Lattice parameter c and density of crystals of space group P31m that contain bismuth

We calculated the lattice parameter c and density of 6 crystals of space group P31m that contain bismuth with MACE-MPA-0, using MACE. The results are collected in the table. We did not compute the mean atomic mass. It was obtained from the chemical formula.

```
crystal      c (Å)  density (g/cm³)  mean atomic mass (u)
PtBi2       6.2383             12.5                204.35
PdBi2       6.1029             11.0                174.79
NiBi2       6.2059             10.6                158.88
Cd2BiTe6N   6.3096              6.8                121.34
Cd2BiAsTe6  7.2120              6.5                127.43
Cd2BiPTe6   7.0154              6.4                123.04
```

- The lattice parameter c ranged from 6.1029 Å for PdBi2 to 7.2120 Å for Cd2BiAsTe6.
- On the whole, the lattice parameter c tended to be smaller where the density was higher.
- The trend did not hold for PtBi2 and PdBi2: PtBi2 had the higher density (12.5 g/cm³, against 11.0 g/cm³ for PdBi2), but its lattice parameter c, 6.2383 Å, was larger than that of PdBi2, 6.1029 Å.
- Replacing one element by heavier members of its group gave the series NiBi2 6.2059 Å, PdBi2 6.1029 Å, PtBi2 6.2383 Å. The lattice parameter c did not move consistently in either direction.
- The mean lattice parameter c was 6.8457 Å among the 3 crystals that contain cadmium and 6.1824 Å among the rest.